Computed electron affinity and surface energy for films that contain selenium

Calculations with PBE in VASP yield the electron affinity and surface energy of the 11 films that contain selenium in the table.

```
crystal             crystal structure    film  electron affinity (eV)  surface energy (J/m²)
SiSe2(110)                      I-42d   6.3 Å                     4.3                  0.446
ZnCdTeSe(11-20)                   R3m   4.4 Å                     3.6                  0.193
Ge2SnTe2Se(11-20)                P3m1   8.5 Å                     4.1                  0.211
Mg3Zn3Se5S(010)                    Cm  12.3 Å                     3.9                  0.350
Zn5TeSeS3(100)                   Imm2   4.0 Å                     3.3                  0.237
Cd3SeS2(11-20)                   P3m1   6.4 Å                     4.2                  0.336
SnPb4Te2Se3(11-20)                R3m   6.7 Å                     4.0                  0.349
Sn2Pb3Se3S2(11-20)               R-3m   4.3 Å                     3.3                  0.141
TeSe(100)                          C2  22.0 Å                     4.6                  0.346
CaSeO3(110)                      Pnma   7.8 Å                     2.0                  0.408
NaLaSeO(11-20)                    R3m  12.0 Å                     2.3                  0.362
```

The electron affinity of TeSe(100), 4.6 eV, is the largest in the table, and that of CaSeO3(110), 2.0 eV, is the smallest. In this table, the electron affinity and the surface energy show no clear connection.